### Computed mean nearest-neighbour distance, formation energy and band gap of crystals of space group Cmmm

For 14 crystals of space group Cmmm, the table gives the mean nearest-neighbour distance, formation energy and band gap. These values come from calculations with revTPSS, carried out in VASP 6.6.1. Unlike the other columns, the mean atomic mass needs no calculation beyond the chemical formula.

| crystal | mean nearest-neighbour distance (Å) | formation energy (eV/atom) | band gap (eV) | mean atomic mass (u) |
|---|---|---|---|---|
| PtIr | 2.670 | 0.231 | 0.0 | 193.7 |
| AlW | 2.681 | 0.016 | 0.0 | 105.4 |
| Ti3TaW4 | 2.702 | 0.010 | 0.0 | 132.5 |
| TaNb3W4 | 2.727 | -0.021 | 0.0 | 149.4 |
| TaW4Mo3 | 2.715 | -0.033 | 0.0 | 150.5 |
| AlMo | 2.681 | -0.128 | 0.0 | 61.5 |
| TaAl | 2.804 | -0.221 | 0.0 | 104.0 |
| NbAl | 2.803 | -0.302 | 0.0 | 59.9 |
| YIn3N4 | 2.342 | -0.311 | 0.0 | 61.2 |
| CaGe2 | 2.710 | -0.468 | 0.0 | 61.8 |
| YAl2InN4 | 2.236 | -0.701 | 0.9 | 39.2 |
| YAl3N4 | 2.087 | -1.209 | 1.6 | 28.2 |
| Sc4AlGaN6 | 2.136 | -1.487 | 0.4 | 30.0 |
| HfSiSn2O8 | 1.922 | -2.320 | 2.2 | 47.7 |

The largest mean nearest-neighbour distance in the table belongs to TaAl, at 2.804 Å, and the smallest to HfSiSn2O8, at 1.922 Å. The band gap and the mean nearest-neighbour distance tend to run against each other. Where the band gap is larger, the mean nearest-neighbour distance is mostly smaller. YAl2InN4 does not fit this tendency: its band gap is larger than that of Sc4AlGaN6 (0.9 eV against 0.4 eV), yet its mean nearest-neighbour distance is larger (2.236 Å against 2.136 Å).